This table covers 11 crystals of space group Amm2. Their volume per atom, density and formation energy were calculated in GPAW 26.7.0 at the PBEsol level. No calculation is needed for the mean atomic mass, which the formula fixes.

| crystal | volume per atom (Å³) | density (g/cm³) | mean atomic mass (u) | formation energy (eV/atom) |
|---|---|---|---|---|
| Mg2SeSO8 | 11.7 | 3.408 | 24 | -1.742 |
| PdPt3Si2 | 14.3 | 14.453 | 125 | -0.708 |
| Cd3PbS4 | 26.7 | 5.226 | 84 | -0.514 |
| Y4Mg2Ni2CuAg | 20.8 | 5.528 | 69 | -0.340 |
| CdCu3S4 | 19.3 | 4.628 | 54 | -0.219 |
| Ga12Co3Ir | 15.8 | 7.897 | 75 | -0.326 |
| Si5GeSnC | 17.8 | 4.002 | 43 | 0.358 |
| Si5Sn3 | 24.9 | 4.142 | 62 | 0.146 |
| Cu3AgPt2 | 13.6 | 13.992 | 115 | -0.038 |
| ZrGeO3 | 13.9 | 5.067 | 42 | -2.401 |
| HfGeO4 | 23.6 | 3.702 | 53 | -2.390 |

In this table, formation energy and mean atomic mass show no clear relation. The highest formation energy in the table belongs to Si5GeSnC (0.358 eV/atom), the lowest to ZrGeO3 (-2.401 eV/atom).